For each of 7 sheets that contain bromine, we calculated the ionisation energy, electron affinity and band gap with PBE, using ABINIT 10.8.3, and the results are collected in the table below. Before these calculations, the structures had been relaxed with another method, PBEsol.

```
crystal    ionisation energy (eV)  electron affinity (eV)  band gap (eV)
LiBr                          7.3                   1.894           5.42
CuBr                          5.1                   3.525           1.62
BiSbBr6                       6.7                   4.112           2.59
AgBr                          6.3                   4.461           1.84
ZnSnBr6                       7.1                   4.935           2.12
ZnSnI4Br2                     6.3                   5.065           1.23
AuBr                          5.8                   5.519           0.31
```

A higher ionisation energy and a larger band gap tend to go together in these crystals, even if not every crystal fits the pattern. One exception is worth pointing out: ZnSnBr6 has a higher ionisation energy than BiSbBr6 (7.1 eV against 6.7 eV), but its band gap is smaller, 2.12 eV compared with 2.59 eV. At one end of the range is LiBr, whose ionisation energy is highest in the table at 7.3 eV, and at the other end is CuBr, whose ionisation energy is lowest, at 5.1 eV.